Crystals of space group Fm-3m that contain fluorine: lattice parameter a and density

Here are 19 crystals of space group Fm-3m that contain fluorine. Their lattice parameter a and density were calculated with CHGNet 0.3.0 in the chgnet package.

| crystal | a (Å) | density (g/cm³) |
|---|---|---|
| Na2NiF6 | 7.6294 | 3.27 |
| K2NiF6 | 8.2096 | 3.01 |
| NaMoF6 | 8.3875 | 2.62 |
| K2NaRhF6 | 8.5087 | 3.43 |
| K2NaScF6 | 8.6054 | 2.71 |
| Rb2CoF6 | 8.6100 | 3.58 |
| K2GaAgF6 | 8.6806 | 3.75 |
| K2NaInF6 | 8.7276 | 3.30 |
| K2FeAgF6 | 8.7567 | 3.52 |
| Cs2LiInF6 | 8.8637 | 4.78 |
| Cs2GaAgF6 | 8.9818 | 5.11 |
| Cs2SiF6 | 9.0158 | 3.70 |
| Rb2KFeF6 | 9.0347 | 3.42 |
| Cs2NiF6 | 9.0405 | 3.94 |
| Cs2NaInF6 | 9.0639 | 4.62 |
| Cs2AuPtF6 | 9.2400 | 6.50 |
| Cs2AgSbF6 | 9.3584 | 4.94 |
| Cs2KInF6 | 9.4404 | 4.21 |
| Cs2RbInF6 | 9.6407 | 4.30 |

The largest lattice parameter a belongs to Cs2RbInF6 (9.6407 Å) and the smallest to Na2NiF6 (7.6294 Å). The density and the lattice parameter a tend to move together: higher density, larger lattice parameter a. K2GaAgF6 and Rb2KFeF6 go against this: K2GaAgF6 has the higher density (3.75 g/cm³ vs 3.42 g/cm³), yet its lattice parameter a is smaller (8.6806 Å vs 9.0347 Å). The 9 crystals that contain caesium have a mean lattice parameter a of 9.1828 Å, the others 8.5150 Å. Down the group, the lattice parameter a goes up step by step (Cs2LiInF6 8.8637 Å, Cs2NaInF6 9.0639 Å, Cs2KInF6 9.4404 Å, Cs2RbInF6 9.6407 Å).